### Crystals of space group Pmm2 that contain selenium: lattice parameter a, maximum zone-centre phonon frequency without LO shift and density

For 7 crystals of space group Pmm2 that contain selenium, the lattice parameter a, maximum zone-centre phonon frequency without LO shift and density were calculated with WC in SIESTA 5.4.2, and the results are collected below.

```
crystal    a (Å)  max. phonon at Γ, no LO shift (cm⁻¹)  density (g/cm³)
Zn4TeSe2S   4.05                                307.01             5.14
MgZnTeSe    4.26                                280.89             4.38
Ge4TeSe2S   3.98                                227.24             5.42
CdHgTeSe    4.49                                180.06             6.80
Sn4TeSe2S   4.25                                176.14             5.96
Pb4TeSe2S   4.36                                174.44             8.04
HgPbTeSe    4.55                                154.47             6.85
```

At 8.04 g/cm³, the density of Pb4TeSe2S is the highest in the table. At the other end stands MgZnTeSe, whose density of 4.38 g/cm³ is the lowest. On the whole, the density is lower where the maximum zone-centre phonon frequency without LO shift is higher, although the rule is not strict. Zn4TeSe2S and MgZnTeSe provide a counterexample. The maximum zone-centre phonon frequency without LO shift of Zn4TeSe2S is higher (307.01 cm⁻¹ against 280.89 cm⁻¹), but the density of Zn4TeSe2S is higher (5.14 g/cm³ against 4.38 g/cm³).